The table below lists the ionisation energy, band gap and electron affinity of 10 sheets that contain molybdenum. I calculated all values with r2SCAN in VASP. I took the crystal structures from earlier relaxations with PBE+D3(BJ).

```
crystal                            form  ionisation energy (eV)  band gap (eV)  electron affinity (eV)
CdMoTeO6                   single layer                    8.39            3.5                    4.85
WMoO4                      single layer                    6.88            1.2                    5.63
WMo3S8                     single layer                    6.05            1.9                    4.14
Mo2SeS3                        2 layers                    5.82            1.3                    4.47
MoSeS                      single layer                    5.74            1.8                    3.96
WMoSe2S2                   single layer                    5.66            1.8                    3.86
MoS2             turned 180°, S over Mo                    5.60            1.3                    4.26
MoSe2     turned 180°, Se over a hollow                    5.27            1.3                    3.96
WMoSe4                         3 layers                    5.10            1.1                    4.02
WMoTeSe3                       2 layers                    4.64            1.0                    3.64
```

Crystals with a larger band gap mostly have a higher ionisation energy as well. I note an exception in WMoSe2S2 and WMoO4: WMoSe2S2 has the larger band gap (1.8 eV, against 1.2 eV for WMoO4), while its ionisation energy of 5.66 eV is lower than the 6.88 eV of WMoO4. The band gap is largest for CdMoTeO6, with 3.5 eV, and smallest for WMoTeSe3, with 1.0 eV.